## Crystals of space group R-3m that contain phosphorus: formation energy and elastic constant C33

We look at 9 crystals of space group R-3m that contain phosphorus. Their formation energy and elastic constant C33 were calculated with PBE. The code was VASP 6.6.1.

| crystal | formation energy (eV/atom) | C33 (GPa) |
|---|---|---|
| BP | -0.33 | 395.2 |
| Al2PN | -0.43 | 310.7 |
| GaP | -0.29 | 174.8 |
| AlP | -0.35 | 172.1 |
| LiPO2 | -1.09 | 169.5 |
| Al2AsP | -0.27 | 147.1 |
| InP | -0.13 | 128.8 |
| Cs2Rb2PCl | -0.75 | 8.9 |
| Cs2Rb2PI | -0.66 | 8.7 |

Elastic constant C33 does not tell us much about formation energy here. There is no clear pattern. Consider BP 395.2 GPa, AlP 172.1 GPa, GaP 174.8 GPa, InP 128.8 GPa. Here the elastic constant C33 changes direction along the group.